## Films that contain cobalt compared by mean nearest-neighbour distance and surface energy

This table covers 17 films that contain cobalt. For each, it gives the mean nearest-neighbour distance and surface energy, calculated with EAM in LAMMPS.

| crystal | crystal structure | film | mean nearest-neighbour distance (Å) | surface energy (J/m²) |
|---|---|---|---|---|
| FeCo2Pt(110) | Pmmm | 6.3 Å | 2.495 | 2.2 |
| Co2CuAg(110) | P4mm | 3.8 Å | 2.477 | 1.6 |
| TiAl2CoPt2(010) | Amm2 | 5.8 Å | 2.652 | 1.7 |
| CoCuAg2(110) | P4mm | 3.8 Å | 2.527 | 1.3 |
| AlCoAg(11-20) | P3m1 | 7.0 Å | 2.566 | 1.3 |
| CoNi4(001) | C2/m | 10.5 Å | 2.462 | 2.1 |
| FeCo2(001) | I4/mmm | 15.9 Å | 2.492 | 2.0 |
| CoNi2Pt3(110) | P4/mmm | 3.8 Å | 2.553 | 2.6 |
| Co9Cu(010) | Amm2 | 6.3 Å | 2.471 | 2.3 |
| CoCu(11-20) | R-3m | 7.4 Å | 2.480 | 2.0 |
| Co2NiCu(100) | I4/mmm | 5.1 Å | 2.488 | 1.9 |
| Co2NiPd(11-20) | R-3m | 5.1 Å | 2.467 | 1.9 |
| TiFe3Co2(100) | Cmmm | 6.0 Å | 2.467 | 1.8 |
| Fe2Co(010) | Fmmm | 9.9 Å | 2.441 | 1.7 |
| CoNiPd2(110) | Pmm2 | 8.5 Å | 2.542 | 1.6 |
| Fe4Co(001) | I4/mmm | 14.1 Å | 2.463 | 1.7 |
| TaCo2Cu(11-20) | P3m1 | 8.0 Å | 2.451 | 1.8 |

For mean nearest-neighbour distance, TiAl2CoPt2(010) stands at the top with 2.652 Å. Fe2Co(010) stands at the bottom with 2.441 Å. The mean nearest-neighbour distance does not follow the surface energy in any clear way here.